Table of formation energy and volume per atom for crystals that contain samarium

The calculations used PBE as implemented in VASP 6.6.1. They were carried out for 9 crystals that contain samarium. The table gives the resulting formation energy and volume per atom. The mean atomic mass was taken from the formula. The calculations do not affect it.

| crystal | structure | formation energy (eV/atom) | volume per atom (Å³) | mean atomic mass (u) |
|---|---|---|---|---|
| Sm2Mn17C2 | C2/m | -0.035 | 12.6 | 59.9 |
| SmCoCu4Sn | Pnma | -0.193 | 15.7 | 83.2 |
| Sm3Co6Sn5 | Immm | -0.341 | 19.0 | 99.9 |
| SmCrSb3 | Pbcm | -0.450 | 24.7 | 113.5 |
| Sm2Ga8Co | P4/mmm | -0.483 | 18.8 | 83.4 |
| Sm3Ga2Ni6 | Im-3m | -0.494 | 16.5 | 85.7 |
| Sm2Mn4Al5Pt3 | Cmcm | -0.543 | 17.3 | 88.6 |
| SmVB4 | Pbam | -0.636 | 10.4 | 40.8 |
| RbSmFeS3 | Cmcm | -1.563 | 27.0 | 64.6 |

No crystal in the table exceeds the formation energy of Sm2Mn17C2, which is -0.035 eV/atom. None falls below that of RbSmFeS3, which is -1.563 eV/atom. A crystal's formation energy gives no clear hint of its volume per atom in this set.